We calculated the Debye temperature and Young's modulus of 14 crystals that contain tin with PET-OMAD-S. The calculations were run in UPET. The results are in the table.

```
crystal       structure  elastic Debye temperature (K)  Young's modulus (GPa)
SiGeSnPb5          P222                         133.85                  34.28
Si3Sn7             Imm2                         187.22                  45.08
TiSn3TeSe3S4         Cm                         227.50                  51.18
SnPb4Te4Se          R3m                         167.10                  52.56
HgSnSe2          P4/mmm                         181.17                  54.38
SiGe2Sn3           Imm2                         222.34                  56.72
InAg6Sn          P4/mmm                         184.92                  58.94
Sn3SbAs2           Immm                         222.20                  69.38
CuAg11Sn4          Fmm2                         208.69                  72.66
Si2GeSn          P4/mmm                         305.32                  84.43
Sn4As3P           Pm-3m                         261.87                  86.51
TiSnN2             Ima2                         370.49                 107.01
Si10Ge5Sn            P1                         408.62                 109.40
Hf4Ni4GeSn3       P-43m                         328.02                 181.63
```

There is a trend in the table. Crystals with a higher Young's modulus tend to have a higher Debye temperature. InAg6Sn and TiSn3TeSe3S4 go against this trend. The Young's modulus of InAg6Sn is higher (58.94 GPa against 51.18 GPa). But its Debye temperature is lower (184.92 K against 227.50 K). SnPb4Te4Se and Si3Sn7 do not follow the trend either. The Debye temperature of SnPb4Te4Se (167.10 K) is lower than the Debye temperature of Si3Sn7 (187.22 K). This is even though the Young's modulus of SnPb4Te4Se (52.56 GPa) is higher than that of Si3Sn7 (45.08 GPa). Si10Ge5Sn has the highest Debye temperature in the table, at 408.62 K. SiGeSnPb5 has the lowest Debye temperature, at 133.85 K.

These results say nothing about whether the crystals can be made. Some of them exist only on paper.